**Crystals of three elements and their mean nearest-neighbour distance, elastic constant C13, minimum direct gap and minimum optical phonon frequency**

In this section I turn to 11 crystals of three elements. Their mean nearest-neighbour distance, elastic constant C13, minimum direct gap and minimum optical phonon frequency, as listed below, come from calculations with r2SCAN that I carried out in the unnamed plane-wave code.

| crystal | structure | mean nearest-neighbour distance (Å) | C13 (GPa) | minimum direct gap (eV) | min. optical phonon at Γ (cm⁻¹) |
|---|---|---|---|---|---|
| Pb3SeS2 | P-3m1 | 3.008 | 42.4 | 0.679 | 32.23 |
| AlCuSe2 | I-42d | 2.408 | 59.7 | 1.500 | 64.56 |
| ZnGeP2 | I-42d | 2.340 | 59.5 | 1.626 | 101.59 |
| CdCO3 | R-3c | 1.489 | 81.2 | 4.402 | 89.82 |
| MgZn3O4 | P3m1 | 1.970 | 106.5 | 1.681 | 74.22 |
| MgGeO3 | R-3 | 1.894 | 86.4 | 4.994 | 204.34 |
| Zn3TeS2 | P3m1 | 2.378 | 37.1 | 0.767 | 47.42 |
| Lu3InN4 | I4/mmm | 2.346 | 106.2 | 1.137 | 119.33 |
| K4CdP2 | R-3m | 2.914 | 8.2 | 1.259 | 52.24 |
| Al3BiO6 | R3 | 1.920 | 94.8 | 3.292 | 132.26 |
| LiScO2 | P4_12_12 | 1.959 | 57.5 | 4.866 | 74.46 |

Looking down the table, I see that the crystals with a higher elastic constant C13 mostly show a higher minimum optical phonon frequency too. I note an exception in MgZn3O4 and ZnGeP2. Although MgZn3O4 has a higher elastic constant C13 (106.5 GPa) than ZnGeP2 (59.5 GPa), its minimum optical phonon frequency of 74.22 cm⁻¹ is lower than the 101.59 cm⁻¹ found for ZnGeP2.

If I take only the 5 crystals that contain oxygen, the mean elastic constant C13 comes to 85.3 GPa. The remaining crystals give a mean of 52.2 GPa. The highest elastic constant C13 in the table belongs to MgZn3O4 and the lowest to K4CdP2.